**Calculated minimum optical phonon frequency and lattice parameter c of crystals of space group P-3m1 that contain nitrogen**

Below are 10 crystals of space group P-3m1 that contain nitrogen with their minimum optical phonon frequency and lattice parameter c. The values come from PBEsol calculations in GPAW.

| crystal | min. optical phonon at Γ (cm⁻¹) | c (Å) |
|---|---|---|
| Ca2NF | -25.8 | 6.04 |
| ScIn2N3 | 108.3 | 7.86 |
| Zr2HfN3 | 127.3 | 7.87 |
| ZrTaN2 | 147.1 | 5.83 |
| TaMoN2 | 172.7 | 5.73 |
| TaNbN2 | 181.0 | 5.83 |
| Sc2AlN3 | 189.0 | 7.48 |
| TiTaN2 | 195.1 | 5.56 |
| TiMoN2 | 234.6 | 5.53 |
| MgBe2N2 | 323.5 | 5.08 |

MgBe2N2 has the highest minimum optical phonon frequency in the table (323.5 cm⁻¹) and Ca2NF the lowest (-25.8 cm⁻¹). On the whole, the lattice parameter c is smaller where the minimum optical phonon frequency is higher. Compare Sc2AlN3 with ZrTaN2: the minimum optical phonon frequency is 189.0 cm⁻¹ and 147.1 cm⁻¹ respectively, so Sc2AlN3 has the higher minimum optical phonon frequency, yet its lattice parameter c is larger (7.48 Å against 5.83 Å).

Where a phonon frequency is listed as negative, the frequency is in fact imaginary. It follows that the structure cannot be stable in this form.